The following elastic constant C13, elastic constant C12, minimum optical phonon frequency and band gap values were obtained from unnamed-code calculations with PBE. The set comprised 12 crystals of three elements.

| crystal | structure | C13 (GPa) | C12 (GPa) | min. optical phonon at Γ (cm⁻¹) | band gap (eV) |
|---|---|---|---|---|---|
| Rb5AuSe3 | P-62m | 1 | 18.03 | 20.17 | 0.628 |
| SiPb3Se | P3m1 | 12 | 17.73 | 15.26 | 0.000 |
| Ga2HgTe4 | I-4 | 20 | 15.29 | 40.59 | 0.673 |
| Ga2HgSe4 | I-4 | 25 | 20.05 | 47.37 | 0.909 |
| La2NiS4 | I4/mmm | 38 | 75.29 | 59.91 | 0.000 |
| TiWO4 | I-4m2 | 46 | 199.76 | 112.97 | 0.000 |
| LiAuO | I4/mmm | 46 | 70.04 | 55.92 | 0.991 |
| CuAuSn2 | P-6m2 | 51 | 69.82 | 45.01 | 0.000 |
| MgSnN2 | R3m | 53 | 80.75 | 122.97 | 0.000 |
| LiAg3O2 | R-3m | 60 | 61.21 | 66.34 | 0.893 |
| MgSnO3 | R-3 | 73 | 113.50 | 147.61 | 2.592 |
| Co6MoSi6 | P6/mmm | 119 | 113.52 | -87.42 | 0.000 |

The elastic constant C13 was highest for Co6MoSi6 (119 GPa) and lowest for Rb5AuSe3 (1 GPa). In most cases, the crystals with the higher elastic constant C13 also showed the higher elastic constant C12. The trend did not hold for LiAg3O2 compared with TiWO4. Although LiAg3O2 had the higher elastic constant C13 (60 GPa versus 46 GPa), its elastic constant C12 (61.21 GPa) was lower than that of TiWO4 (199.76 GPa). The mean elastic constant C13 was 13 GPa among the 3 crystals that contain selenium and 56 GPa among the rest.

Negative entries in the phonon frequency table represented imaginary frequencies, which showed that the structure was not stable in this form.